The table below lists the maximum gap near the Fermi level and distance to the site's neighbours of 7 molybdenum-doped crystals, all calculated with r2SCAN in the unnamed code.

```
crystal  crystal structure                      defect  max. gap near the Fermi level (eV)  mean distance to neighbours (Å)
Si2N2O              Cmc2_1  Mo-doped, cell of 60 atoms                               1.907                           1.9399
KNbO3                 Amm2  Mo-doped, cell of 30 atoms                               1.713                           1.9546
BaTiO3                Amm2  Mo-doped, cell of 40 atoms                               1.591                           2.0296
CdSe              wurtzite  Mo-doped, cell of 36 atoms                               1.329                           2.4895
ZnO               wurtzite  Mo-doped, cell of 36 atoms                               1.286                           1.9755
ZnTe           zinc blende  Mo-doped, cell of 32 atoms                               1.019                           2.6486
CdSiP2               I-42d  Mo-doped, cell of 40 atoms                               0.788                           2.3649
```

For maximum gap near the Fermi level, the extremes are Mo-doped Si2N2O (1.907 eV), with the largest value, and Mo-doped CdSiP2 (0.788 eV), with the smallest value. On the whole, maximum gap near the Fermi level and distance to the site's neighbours pull in opposite directions here: where the maximum gap near the Fermi level is larger, the distance to the site's neighbours is usually smaller. Exceptions exist. For Mo-doped BaTiO3, the maximum gap near the Fermi level is 1.591 eV and the distance to the site's neighbours 2.0296 Å, for Mo-doped ZnO they are 1.286 eV and 1.9755 Å, so the maximum gap near the Fermi level of Mo-doped BaTiO3 is larger while its distance to the site's neighbours is larger. Of the crystals listed, 4 contain oxygen. Their mean maximum gap near the Fermi level is 1.624 eV, while the others have a mean of 1.045 eV.